### Minimum direct gap and density in crystals that contain nitrogen, calculated values

The table lists the minimum direct gap and density of 7 crystals that contain nitrogen, calculated with LDA in CP2K. LDA usually gives volumes slightly smaller than measured, and so densities slightly too high.

```
crystal            minimum direct gap (eV)  density (g/cm³)
AlBN2 (R-3m)                          3.61              4.1
Ge2SiN4 (I-42d)                       3.15              5.2
Al2InN3 (I-4m2)                       1.94              5.0
Sc2AlN3 (Immm)                        1.42              4.4
La2Sc2InN5 (C2/m)                     0.78              6.6
AlIn3N4 (Cm)                          0.47              6.4
Sc2GaN3 (I4/mmm)                      0.31              5.3
```

Where the minimum direct gap is larger, the density is usually lower. Ge2SiN4 has a larger minimum direct gap than Sc2AlN3 (3.15 eV against 1.42 eV). Its density, at 5.2 g/cm³, is nevertheless higher than the 4.4 g/cm³ of Sc2AlN3. The density ranges from 4.1 g/cm³ for AlBN2 to 6.6 g/cm³ for La2Sc2InN5. For the 3 crystals that contain indium, the mean density comes to 6.0 g/cm³. For the others it comes to 4.8 g/cm³.